The following table holds the density and mean nearest-neighbour distance of 19 crystals of four elements. The values come from calculations in tblite 0.8.0 with GFN1-xTB. The mean atomic mass follows from the chemical formula and is not a result of the calculations.

\begin{tabular}{lrrrr}
\hline
crystal & structure & mean atomic mass (u) & density (g/cm³) & mean nearest-neighbour distance (Å) \\
\hline
AlGaIn3P5 & R3m & 59.6 & 4.1 & 2.47 \\
AlGa2InP4 & P222\_1 & 50.6 & 3.7 & 2.42 \\
Al2Ga6SbAs7 & P3m1 & 69.9 & 4.8 & 2.48 \\
Al6SbAs3P2 & P3m1 & 47.5 & 3.6 & 2.40 \\
Al2Ga2AsP3 & P3m1 & 45.2 & 3.4 & 2.41 \\
W3MoSe3S5 & Pm & 87.1 & 8.1 & 2.44 \\
Si3Ge4Sn2C & Cm & 62.4 & 4.9 & 2.28 \\
Si9Ge2PbC12 & P3m1 & 31.2 & 4.4 & 1.95 \\
SiGe4Sn4C & Imm2 & 80.5 & 5.8 & 2.38 \\
Si4Ge2PbC3 & Imm2 & 50.1 & 4.9 & 2.07 \\
AlGa2AsP2 & I-4m2 & 50.5 & 3.7 & 2.43 \\
Si2Ge3Sn2C & Amm2 & 65.4 & 5.0 & 2.25 \\
AlIn4As2P3 & Cm & 72.9 & 4.7 & 2.53 \\
GaInAsP & Pmn2\_1 & 72.6 & 4.9 & 2.46 \\
TaWMo2Se8 & P3m1 & 99.0 & 8.5 & 2.56 \\
Al6SbAs2P3 & Pm & 43.9 & 3.3 & 2.39 \\
Si3GeSnC5 & C222\_1 & 33.6 & 4.7 & 1.94 \\
ZrSi4GeN8 & C2/m & 27.7 & 4.8 & 1.85 \\
Al4SbAsP2 & I-4 & 45.8 & 3.4 & 2.39 \\
\hline
\end{tabular}

Crystals with a higher mean atomic mass tend to have a larger mean nearest-neighbour distance. SiGe4Sn4C and AlGaIn3P5 depart from this tendency. The mean atomic mass of SiGe4Sn4C is higher (80.5 u against 59.6 u), but its mean nearest-neighbour distance is smaller (2.38 Å against 2.47 Å). Si2Ge3Sn2C and Al2Ga2AsP3 form another exception. Of the two, Si2Ge3Sn2C has the higher mean atomic mass, 65.4 u against 45.2 u, but its mean nearest-neighbour distance of 2.25 Å is smaller than the 2.41 Å of Al2Ga2AsP3.